### A table of crystals that contain gallium with their density and volume per atom

Here are 16 crystals that contain gallium together with their density and volume per atom. These values are calculated, not measured: the method is PBE, and the program is VASP. Unlike the other columns, the mean atomic mass was not calculated with the method above but worked out from the formula.

| crystal | structure | density (g/cm³) | mean atomic mass (u) | volume per atom (Å³) |
|---|---|---|---|---|
| GaW | rock salt | 12.4 | 127 | 16.93 |
| GaIn3Sb2N2 | I4/mmm | 7.0 | 86 | 20.48 |
| Ga2Ge | I4/mmm | 6.1 | 71 | 19.17 |
| Ga3As | R-3m | 5.9 | 71 | 19.89 |
| GaMo | zinc blende | 5.9 | 83 | 23.41 |
| GaIn3Sb2N2 | P4mm | 5.3 | 86 | 27.00 |
| GaInAs2 | P-4m2 | 5.2 | 84 | 26.61 |
| GaSeF | P4/mmm | 4.2 | 56 | 22.01 |
| Ga2SnSe3 | P-6m2 | 4.2 | 83 | 32.86 |
| Ga3Cl2 | P-3m1 | 3.6 | 56 | 25.74 |
| GaSeF | Amm2 | 3.6 | 56 | 26.09 |
| AlGa2P3 | Cm | 3.4 | 43 | 20.90 |
| CaGaSiH | P3m1 | 3.3 | 35 | 17.26 |
| Al4Ga3 | P-43m | 3.3 | 45 | 22.52 |
| GaS5 | Cmmm | 2.8 | 38 | 23.06 |
| CsGaH4 | Pnma | 2.7 | 34 | 21.04 |

Of all the crystals listed, GaW has the highest density, 12.4 g/cm³, while CsGaH4 has the lowest, 2.7 g/cm³. As a rule, mean atomic mass and density move together in this table. A higher mean atomic mass tends to come with a higher density, though not in every case.

A departure from this is found for GaInAs2 and Ga2Ge. Although the mean atomic mass of GaInAs2 is higher (84 u versus 71 u), its density is lower (5.2 g/cm³ versus 6.1 g/cm³). Why is GaInAs2 less dense than Ga2Ge when its atoms are heavier? Its volume per atom of 26.61 Å³ is enough larger than the 19.17 Å³ of Ga2Ge to outweigh the extra mass. The same kind of exception turns up again for Ga2SnSe3 and Ga3As. Here Ga2SnSe3 has the higher mean atomic mass, 83 u against 71 u for Ga3As, yet its density of 4.2 g/cm³ is lower than the 5.9 g/cm³ found for Ga3As. The reason Ga2SnSe3 is less dense than Ga3As, despite its heavier atoms, is the volume per atom, 32.86 Å³ for Ga2SnSe3 against 19.89 Å³ for Ga3As. Measured volumes are usually a bit smaller than those from PBE, and measured densities a bit higher.